# Electron affinity, ionisation energy, surface energy and mean nearest-neighbour distance across films with (010) faces, calculated values

For 11 films with (010) faces I calculated the electron affinity, ionisation energy, surface energy and mean nearest-neighbour distance with PBE in GPAW. The results are in the table that follows.

| crystal | crystal structure | film | electron affinity (eV) | ionisation energy (eV) | surface energy (J/m²) | mean nearest-neighbour distance (Å) |
|---|---|---|---|---|---|---|
| SiO2(010) | Pna2_1 | 14.2 Å | 4.4 | 8.1 | 1.85 | 1.6179 |
| Si3Ge3SnC(010) | Cm | 7.6 Å | 4.5 | 4.5 | 0.73 | 2.1869 |
| AlGaInAs3(010) | Imm2 | 8.3 Å | 3.9 | 5.0 | 0.56 | 2.5085 |
| BaSeS(010) | Cc | 7.4 Å | 2.7 | 3.8 | 0.54 | 2.5820 |
| GaIn2SbAs2(010) | Imm2 | 13.1 Å | 4.1 | 4.6 | 0.47 | 2.5931 |
| Al2Ga2InAs5(010) | Cm | 4.1 Å | 3.6 | 5.4 | 0.47 | 2.4510 |
| Ge3TeSeS(010) | Cm | 10.0 Å | 4.2 | 5.0 | 0.21 | 2.5415 |
| BaCl2(010) | Pnma | 4.7 Å | 2.1 | 7.9 | 0.12 | 3.0636 |
| CdSn2Te2Se(010) | P2_1/m | 8.8 Å | 4.1 | 4.8 | 0.12 | 2.8273 |
| RbAuBr3(010) | C2/m | 7.5 Å | 5.3 | 6.5 | 0.09 | 2.6784 |
| BaI2(010) | Pnma | 5.4 Å | 2.5 | 6.7 | 0.03 | 3.4857 |

In general, a larger mean nearest-neighbour distance goes with a lower surface energy in this set, with some exceptions. I find that BaSeS(010) and Al2Ga2InAs5(010) break the tendency. BaSeS(010) has the larger mean nearest-neighbour distance (2.5820 Å to 2.4510 Å), while its surface energy, 0.54 J/m², is higher than that of Al2Ga2InAs5(010), 0.47 J/m². The mean nearest-neighbour distance ranges from 1.6179 Å for SiO2(010) to 3.4857 Å for BaI2(010).